**Computed longitudinal speed of sound, bulk modulus, minimum optical phonon frequency and Young's modulus in crystals that contain oxygen**

Each of the 12 crystals that contain oxygen below was calculated with MACE-MPA-0 in MACE, and the table gives the resulting longitudinal speed of sound, bulk modulus, minimum optical phonon frequency and Young's modulus.

```
crystal             longitudinal speed of sound (km/s)  bulk modulus (GPa)  min. optical phonon at Γ (cm⁻¹)  Young's modulus (GPa)
NbGaPb2O6 (P4/mmm)                                 5.5               160.3                           −131.1                  191.1
SrCaHf2O6 (Fm-3m)                                  6.5               167.3                           −205.6                  238.1
ZrNbSi2O8 (I-4m2)                                  8.3               197.0                            136.4                  226.1
CaHfAl2O6 (P4/mmm)                                 7.5               190.0                           −178.9                  291.6
HfSiN2O (Cc)                                       5.9               122.3                            112.2                  137.0
MgZnCdO3 (Imm2)                                    5.4               104.9                             78.6                   85.3
ScNb2AlO8 (Cm)                                     7.6               151.2                             98.5                  156.2
CaBiAsO6 (P312)                                    5.4               102.4                            106.1                  123.3
SrCrO4 (I4_1/amd)                                  4.7                55.4                             89.1                   41.7
Lu2ScAlO6 (C2/m)                                   5.4               170.1                            −78.2                  107.0
ZrNbPb2O6 (Fm-3m)                                  5.2               157.5                           −132.6                  121.9
InFeNiO4 (R3m)                                     6.0               139.4                             92.5                  134.2
```

In most cases a crystal whose bulk modulus is higher than another's also has a Young's modulus that is higher. Lu2ScAlO6 and HfSiN2O go the other way. Although the bulk modulus of Lu2ScAlO6 is higher (170.1 GPa versus 122.3 GPa), its Young's modulus of 107.0 GPa is lower than the 137.0 GPa found for HfSiN2O. Averaged over the 3 crystals that contain aluminium, the bulk modulus is 170.4 GPa. Over the rest it is 134.1 GPa. In the table of phonon frequencies, a negative value stands for an imaginary frequency. Where one appears, the structure is not stable in this form. A calculation of this type cannot show that a crystal can be made. Several of the crystals here are so far only on paper.